I calculated the band gap, electron affinity and ionisation energy of 7 sheets that contain germanium with LDA, using GPAW 26.7.0, and collected the results in the following table. For the geometry, structures that had previously been relaxed with rVV10 were used.

| crystal | form | band gap (eV) | electron affinity (eV) | ionisation energy (eV) |
|---|---|---|---|---|
| GeSnF4 | 2 layers | 3.71 | 2.893 | 6.601 |
| Ge3SnI8 | 3 layers | 1.76 | 3.927 | 5.687 |
| GeS | 3 layers | 1.40 | 3.817 | 5.215 |
| GeSe | single layer | 1.19 | 3.777 | 4.963 |
| Ge2SeS | 4 layers | 1.12 | 3.900 | 5.017 |
| Cr2SiGeSe6 | 2 layers | 0.59 | 5.120 | 5.710 |
| Al2Ge2Se5 | single layer | 0.18 | 5.418 | 5.600 |

When the crystals were compared, those with a larger band gap mostly had a smaller electron affinity. This did not hold for Ge3SnI8 and GeSe. The band gap of Ge3SnI8 was larger, 1.76 eV against 1.19 eV, yet its electron affinity was larger, 3.927 eV against 3.777 eV. The 4 crystals that contain selenium had a mean band gap of 0.77 eV, while the mean for the remaining crystals was 2.29 eV.